## Calculated outward shift of the neighbours, density of states near the Fermi level, maximum shift of a host atom and defect formation energy for point defects in crystals that contain carbon

The table below lists the outward shift of the neighbours, density of states near the Fermi level, maximum shift of a host atom and defect formation energy of 10 point defects in crystals that contain carbon, all calculated with r2SCAN in the unnamed plane-wave code.

```
crystal      crystal structure                                             defect  mean outward shift of neighbours (Å)  DOS within 0.4 eV of the Fermi level (states/eV per atom)  max. shift of a host atom (Å)  defect formation energy (eV)
ZrHf3C4                   Pmmm         Hf vacancy (site 1 of 2), cell of 31 atoms                                  0.11                                                      0.241                          0.120                          9.50
Zr5C3N2                   R-3m         Zr vacancy (site 2 of 3), cell of 39 atoms                                  0.11                                                      0.157                          0.131                          5.96
Zr6CN3                      R3          N vacancy (site 2 of 3), cell of 29 atoms                                  0.07                                                      0.574                          0.080                          3.92
Nb2AlC                P6_3/mmc                       Al vacancy, cell of 31 atoms                                 -0.01                                                      0.430                          0.078                          3.34
Nb2W2CN3                    Pm          N vacancy (site 3 of 3), cell of 23 atoms                                  0.00                                                      0.277                          0.094                          3.30
Si3GeSnC3                 P3m1          C vacancy (site 1 of 3), cell of 31 atoms                                 -0.25                                                      0.092                          1.168                          2.73
Hf3CN2                    Immm                        C vacancy, cell of 29 atoms                                  0.07                                                      0.260                          0.084                          2.48
Si9GeC4                     Cm          C vacancy (site 1 of 4), cell of 41 atoms                                 -0.17                                                      0.128                          0.581                          1.69
Hf3Nb2C5                  R-3m                Hf-on-Nb antisite, cell of 30 atoms                                  0.02                                                      0.241                          0.024                         -0.87
Hf2Ta3Nb3C8                 Cm  Hf-on-Nb antisite (site 1 of 3), cell of 32 atoms                                  0.02                                                      0.283                          0.025                         -0.92
```

The highest density of states near the Fermi level in the table belongs to the N vacancy in Zr6CN3 (0.574 states/eV per atom), and the lowest to the C vacancy in Si3GeSnC3 (0.092 states/eV per atom). As a rule of thumb for this table, a higher density of states near the Fermi level goes along with a smaller maximum shift of a host atom, though not in every case. The tendency does not hold for the N vacancy in Zr6CN3 and the Hf-on-Nb antisite in Hf3Nb2C5. Although the density of states near the Fermi level of the N vacancy in Zr6CN3 is higher (0.574 states/eV per atom against 0.241 states/eV per atom), its maximum shift of a host atom is larger than that of the Hf-on-Nb antisite in Hf3Nb2C5 (0.080 Å against 0.024 Å).